## On the Fermi velocity and density of states near the Fermi level of crystals of two elements

The following table gathers calculated Fermi velocity and density of states near the Fermi level for 12 crystals of two elements. The calculations were performed in VASP at the PBEsol level.

| crystal | mean Fermi velocity (×10⁵ m/s) | DOS within 0.2 eV of the Fermi level (states/eV per atom) |
|---|---|---|
| Ta3Mo (P2/m) | 4.694 | 1.04 |
| Li3Hg (Cu3Au type) | 8.214 | 0.37 |
| TaO (rock salt) | 8.076 | 0.65 |
| NiAu (CsCl type) | 2.458 | 1.29 |
| CuW (Pmma) | 4.583 | 0.61 |
| NbAl (C2/m) | 3.640 | 0.63 |
| Mn3Pd (Cu3Au type) | 3.196 | 1.25 |
| Ga3Co (P4/mmm) | 6.016 | 0.50 |
| CoW2 (fluorite) | 3.688 | 1.42 |
| TaW (Cmme) | 5.850 | 0.68 |
| CrGe (NiAs type) | 1.778 | 1.05 |
| Al3Pt (Cmmm) | 7.668 | 0.32 |

- The Fermi velocity and the density of states near the Fermi level broadly move in opposite directions: where the one is higher, the other is usually lower.
- The tendency does not hold for Ta3Mo and NbAl. Although the Fermi velocity of Ta3Mo is higher (4.694 ×10⁵ m/s as against 3.640 ×10⁵ m/s), its density of states near the Fermi level of 1.04 states/eV per atom is higher than the 0.63 states/eV per atom of NbAl.
- A similar Fermi velocity does not guarantee a similar density of states near the Fermi level: NbAl (3.640 ×10⁵ m/s) and CoW2 (3.688 ×10⁵ m/s) have densities of states near the Fermi level of 0.63 states/eV per atom and 1.42 states/eV per atom respectively.